### Table of net spin moment per atom and density of states near the Fermi level for crystals that contain palladium

This table gives net spin moment per atom and density of states near the Fermi level for 12 crystals that contain palladium. None of these values are measured. They come from WC calculations carried out in FLEUR. All structures used here were first relaxed with PBEsol. No calculation was needed for the mean atomic mass, since it follows from the formula.

```
crystal      structure  mean atomic mass (u)  net moment per atom (μB)  DOS within 0.2 eV of the Fermi level (states/eV per atom)
Ni3Pd             Imm2                 70.62                      0.56                                                      1.937
Ni7Pd             C2/m                 64.66                      0.60                                                      1.602
Ni3Pd             C2/m                 70.62                      0.58                                                      1.565
CoNi6Pd         P4/mmm                 64.69                      0.73                                                      1.355
Co2Pd             Immm                 74.76                      1.25                                                      1.101
Fe6NiPd         P4/mmm                 62.52                      2.08                                                      1.038
MnFePdPt          Cmmm                103.07                      1.78                                                      0.989
FePd3             C2/m                 93.78                      1.01                                                      0.927
Fe2Pd             Immm                 72.70                      1.96                                                      0.916
Fe2Ni2PdPt3       Cmmm                115.09                      1.14                                                      0.889
MnFeNiPd          Pmm2                 68.97                      1.80                                                      0.873
MnCoNiPd          Pmm2                 69.75                      1.53                                                      0.863
```

Of all the crystals listed, Fe6NiPd has the largest net spin moment per atom, at 2.08 μB. The smallest value belongs to Ni3Pd (Imm2), at 0.56 μB. Crystals with a larger net spin moment per atom mostly have a lower density of states near the Fermi level, though this is a tendency and not a strict rule. Fe6NiPd and Fe2Ni2PdPt3 go against this trend. Fe6NiPd has the larger net spin moment per atom of the two (2.08 μB against 1.14 μB), yet its density of states near the Fermi level (1.038 states/eV per atom) is higher than that of Fe2Ni2PdPt3 (0.889 states/eV per atom). Of the crystals in the table, 6 contain iron. Their mean net spin moment per atom is 1.63 μB, while the others average 0.88 μB. These results do not establish that every crystal listed can be made. Some exist only as computed structures.